### Selected selenium vacancies: calculated maximum atomic spin moment and gap between filled and empty levels

The table lists the maximum atomic spin moment and gap between filled and empty levels of 6 selenium vacancies, calculated with PBEsol in VASP.

\begin{tabular}{lrrrr}
\hline
crystal & crystal structure & defect & max. spin moment of an atom (μB) & gap between filled and empty levels (eV) \\
\hline
Sn2TeSe & R-3m & Se vacancy, cell of 27 atoms & 0.00 & 0.000 \\
Na2SeO3 & P321 & Se vacancy, cell of 35 atoms & 0.55 & 0.000 \\
KFeSe2 & C2/c & Se vacancy, cell of 31 atoms & 2.75 & 0.297 \\
Mn2SeS & R-3m & Se vacancy, cell of 27 atoms & 3.99 & 0.000 \\
MnBi2Se4 & C2/m & Se vacancy (site 3 of 4), cell of 27 atoms & 4.17 & 0.106 \\
MnZnSe2 & R3m & Se vacancy (next to 3 Mn and 1 Zn), cell of 27 atoms & 4.32 & 0.360 \\
\hline
\end{tabular}

A larger gap between filled and empty levels mostly goes with a larger maximum atomic spin moment in these crystals. A deviation: the Se vacancy in KFeSe2 has gap between filled and empty levels 0.297 eV and maximum atomic spin moment 2.75 μB, while the Se vacancy in Mn2SeS has gap between filled and empty levels 0.000 eV and maximum atomic spin moment 3.99 μB. Although the gap between filled and empty levels of the Se vacancy in KFeSe2 is larger, its maximum atomic spin moment is smaller.